# Calculated mean nearest-neighbour distance, band gap, effective electron mass and formation energy of crystals of space group R-3m

The following table gives calculated values of mean nearest-neighbour distance, band gap, effective electron mass and formation energy for 11 crystals of space group R-3m. The calculations were carried out in GPAW at the PBEsol level.

```
crystal	mean nearest-neighbour distance (Å)	band gap (eV)	electron mass (mₑ)	formation energy (eV/atom)
InCuCl4	2.2448	0.52	0.58	-0.70
KBiS2	2.9150	1.37	0.24	-0.84
NaBiS2	2.8408	1.36	0.23	-0.78
YOF	2.2962	4.98	1.32	-3.96
YGaN2	2.2499	1.46	0.40	-0.94
RbBiS2	2.9508	1.28	0.23	-0.82
CsPt2S3	2.5383	1.25	0.50	-0.74
Mg6As3P	2.6144	0.61	0.10	-0.45
CsNaH2	2.6817	1.99	0.49	-0.12
NaAgCl2	2.7481	2.37	0.34	-1.13
LiBiSe2	2.8326	0.88	0.17	-0.73
```

The effective electron mass spans a range from 0.10 mₑ for Mg6As3P up to 1.32 mₑ for YOF. As a rule, though not without exceptions, the crystals with a larger mean nearest-neighbour distance are those with a smaller effective electron mass. One pair that departs from this trend is KBiS2 and Mg6As3P. Although the mean nearest-neighbour distance of KBiS2 is larger (2.9150 Å compared with 2.6144 Å), its effective electron mass of 0.24 mₑ is larger than the 0.10 mₑ found for Mg6As3P.